For 10 crystals that contain oxygen, the densities come from calculations with SevenNet-0 in SevenNet. The table collects them. The mean atomic mass is not a result of the calculations. It follows from the formula.

<table>
<tr><th>crystal</th><th>structure</th><th>density (g/cm³)</th><th>mean atomic mass (u)</th></tr>
<tr><td>TiNbO4</td><td>Cmmm</td><td>4.9</td><td>34.13</td></tr>
<tr><td>InCuO2</td><td>P6_3/mmc</td><td>6.1</td><td>52.59</td></tr>
<tr><td>BaHf2SnO6</td><td>P4/mmm</td><td>8.1</td><td>70.90</td></tr>
<tr><td>Sr2TaInO6</td><td>Fm-3m</td><td>6.7</td><td>56.70</td></tr>
<tr><td>ScInCu2O4</td><td>P-3m1</td><td>5.3</td><td>43.86</td></tr>
<tr><td>Sb2O5</td><td>Cmcm</td><td>5.4</td><td>46.22</td></tr>
<tr><td>Ba4HfSn3O12</td><td>Im-3m</td><td>7.2</td><td>63.80</td></tr>
<tr><td>SiGeO4</td><td>P-42_1m</td><td>5.2</td><td>27.45</td></tr>
<tr><td>Zr2AuBiO6</td><td>P4/mmm</td><td>8.0</td><td>68.44</td></tr>
<tr><td>BaCaSn2O6</td><td>Fm-3m</td><td>6.0</td><td>51.08</td></tr>
</table>

In general, a higher density goes with a higher mean atomic mass. SiGeO4 and TiNbO4 go against this. SiGeO4 has a higher density (5.2 g/cm³ against 4.9 g/cm³), yet its mean atomic mass is lower (27.45 u against 34.13 u). The atoms of TiNbO4 are heavier than those of SiGeO4. Still, TiNbO4 has the lower density. The reason is its volume per atom: 11.48 Å³ against 8.84 Å³. The 3 crystals that contain tin have a mean density of 7.1 g/cm³. The others have a mean of 5.9 g/cm³.